This table records the band gaps calculated for 8 crystals of space group P6_3/mmc. GPAW was used with RPBE throughout. The crystal structures had been relaxed with r2SCAN before these calculations. Unlike the other columns, the mean atomic mass followed directly from the chemical formula.

```
crystal     band gap (eV)  mean atomic mass (u)
LuGaO3              2.486                    59
TaPbS2              0.000                   113
LuAlO3              3.655                    50
PbSbS2              0.000                    98
LuYO3               3.269                    62
Ba3SrNb2O9          3.495                    55
CsCaBr3             4.425                    83
CsCdBr3             3.128                    97
```

For PbSbS2 the mean atomic mass was 98 u and the band gap 0.000 eV. For CsCdBr3 the mean atomic mass was almost the same, 97 u, while the band gap was clearly different, 3.128 eV. In most cases, a higher mean atomic mass went with a smaller band gap. CsCaBr3 and LuGaO3 went against this. With a mean atomic mass of 83 u, CsCaBr3 exceeded LuGaO3, at 59 u, yet the band gap of CsCaBr3 was 4.425 eV and thus larger than the 2.486 eV of LuGaO3.